The table below lists the Debye temperature and net spin moment per atom of 6 crystals that contain chromium, which we calculate with PBEsol in GPAW 26.7.0. The mean atomic mass is listed for reference. It was not computed. It is fixed by the formula.

```
crystal   structure  mean atomic mass (u)  elastic Debye temperature (K)  net moment per atom (μB)
NaCrS2        P-3m1                 34.78                         435.75                       0.8
LiCrS2        P-3m1                 30.76                         483.77                       0.8
LiCrPBr        P3m1                 42.45                         346.12                       0.8
TiCr3N4       Pm-3m                 32.49                         815.57                       0.9
CrPtSb2       P-3m1                122.65                         239.55                       0.8
CrAu3    Cu3Au type                160.73                         184.71                       1.1
```

In this set, TiCr3N4 has the highest Debye temperature: 815.57 K. CrAu3 lies at the other end, with 184.71 K. Now compare mean atomic mass and Debye temperature. Crystals with a higher mean atomic mass mostly have a lower Debye temperature. This is a tendency, not a strict rule. Here is a case that breaks the rule. TiCr3N4 has a mean atomic mass of 32.49 u, LiCrS2 one of 30.76 u. So the mean atomic mass is higher for TiCr3N4. Its Debye temperature is 815.57 K, though, and that is higher than 483.77 K for LiCrS2.